# Calculated surface energy and density of states near the Fermi level of films with (110) faces

What follows is a table of 11 films with (110) faces together with their surface energy and density of states near the Fermi level, each value calculated with r2SCAN in GPAW.

```
crystal,crystal structure,film,surface energy (J/m²),DOS within 0.2 eV of the Fermi level (states/eV per atom)
HfRu(110),CsCl type,4.5 Å,2.4,0.633
TiAlNi2(110),Heusler,8.2 Å,2.0,0.653
WMo2(110),I4/mmm,8.9 Å,3.2,0.819
ZrTi2CN2(110),I4/mmm,8.8 Å,1.2,0.286
TiNbC2(110),P4/mmm,6.6 Å,1.6,0.261
NbRh(110),P4/mmm,10.0 Å,2.6,0.938
WAs(110),I4_1md,4.7 Å,1.1,0.411
NbWGe4(110),C2/m,12.4 Å,1.7,0.438
HfTiN2(110),P4/mmm,8.8 Å,1.6,0.450
NbO(110),Pm-3m,9.9 Å,2.6,0.558
ZrTiCN(110),P4/mmm,4.5 Å,1.5,0.356
```

The two properties tend to move together: where the surface energy is higher, the density of states near the Fermi level is usually higher too. One exception is TiNbC2(110) compared with WAs(110). Although the surface energy of TiNbC2(110) is higher, at 1.6 J/m² against 1.1 J/m², its density of states near the Fermi level of 0.261 states/eV per atom is lower than the 0.411 states/eV per atom of WAs(110). Likewise, NbO(110) has a higher surface energy than TiAlNi2(110) (2.6 J/m² against 2.0 J/m²), and still the density of states near the Fermi level of NbO(110) is lower, with 0.558 states/eV per atom compared with 0.653 states/eV per atom.